**Notes on outward shift of the neighbours, density of states near the Fermi level and maximum shift of a host atom in point defects in crystals that contain copper**

Below are 12 point defects in crystals that contain copper with their outward shift of the neighbours, density of states near the Fermi level and maximum shift of a host atom. All values were calculated in the unnamed code at the r2SCAN level.

| crystal | crystal structure | defect | mean outward shift of neighbours (Å) | DOS within 0.4 eV of the Fermi level (states/eV per atom) | max. shift of a host atom (Å) |
|---|---|---|---|---|---|
| Cu4Pd | I4/m | Pd vacancy, cell of 29 atoms | -0.1 | 0.30 | 0.079 |
| ZnCuS2 | P-4m2 | Zn vacancy, cell of 31 atoms | -0.1 | 0.64 | 0.087 |
| Al2Cu | Cmcm | Al vacancy (next to 8 Al and 4 Cu), cell of 35 atoms | 0.0 | 0.32 | 0.167 |
| In4CuAg | I422 | Cu-on-In antisite, cell of 24 atoms | 0.0 | 0.38 | 0.115 |
| Al7Cu | P2/m | Al vacancy (site 1 of 5), cell of 31 atoms | 0.0 | 0.36 | 0.267 |
| ZrTaCu | I4mm | Ta-on-Zr antisite, cell of 27 atoms | 0.0 | 0.86 | 0.090 |
| NiCu2 | I4/mmm | Ni-on-Cu antisite, cell of 27 atoms | 0.0 | 0.74 | 0.012 |
| NbCuPd6 | P4/mmm | Nb vacancy, cell of 31 atoms | 0.0 | 0.89 | 0.026 |
| AlCu3Ag3Sn | Pm | Al vacancy, cell of 31 atoms | 0.0 | 0.28 | 0.173 |
| Hf2Cu | I4/mmm | Hf-on-Cu antisite, −0.8% biaxial strain in the (001) plane, cell of 27 atoms | 0.0 | 0.73 | 0.046 |
| TiCu | P4/mmm | Ti-on-Cu antisite, cell of 32 atoms | 0.1 | 1.17 | 0.056 |
| Cu3Au4PdSn4 | C2/m | Sn-on-Cu antisite (site 1 of 3), cell of 36 atoms | 0.1 | 0.31 | 0.195 |

Range of density of states near the Fermi level: from 0.28 states/eV per atom for the Al vacancy in AlCu3Ag3Sn up to 1.17 states/eV per atom for the Ti-on-Cu antisite in TiCu. Most crystals with a higher density of states near the Fermi level have a smaller maximum shift of a host atom, but the trend is not strict. The Cu-on-In antisite in In4CuAg goes against this: its density of states near the Fermi level is higher than that of the Pd vacancy in Cu4Pd (0.38 states/eV per atom against 0.30 states/eV per atom), yet its maximum shift of a host atom of 0.115 Å is larger than the 0.079 Å of the Pd vacancy in Cu4Pd. Mean density of states near the Fermi level: 0.32 states/eV per atom for the 3 crystals that contain aluminium, 0.67 states/eV per atom for the rest.